## Overview of lattice parameter a and elastic constant C11 in crystals with the Heusler structure

For 7 crystals with the Heusler structure, the table gives the lattice parameter a and elastic constant C11 calculated with LDA in SIESTA.

| crystal | a (Å) | C11 (GPa) |
|---|---|---|
| Li2CdPb | 6.623 | 61.0 |
| Li2CdGe | 6.241 | 69.2 |
| Li2CdSn | 6.497 | 61.7 |
| Al2AuPd | 6.155 | 189.5 |
| LiSc2Co | 6.246 | 164.2 |
| Li2CdSi | 6.173 | 66.9 |
| HfAlCu2 | 6.066 | 216.7 |

As a rule, a higher elastic constant C11 goes with a smaller lattice parameter a in this table, though not in every case. Compared with Li2CdSi, LiSc2Co has the higher elastic constant C11 (164.2 GPa against 66.9 GPa), yet its lattice parameter a, at 6.246 Å against 6.173 Å, is larger.

Down the group, with all else equal, the elastic constant C11 shows no steady trend: Li2CdSi 66.9 GPa, Li2CdGe 69.2 GPa, Li2CdSn 61.7 GPa, Li2CdPb 61.0 GPa. Elastic constant C11 averages 64.7 GPa among the 4 crystals that contain cadmium and 190.1 GPa among the others.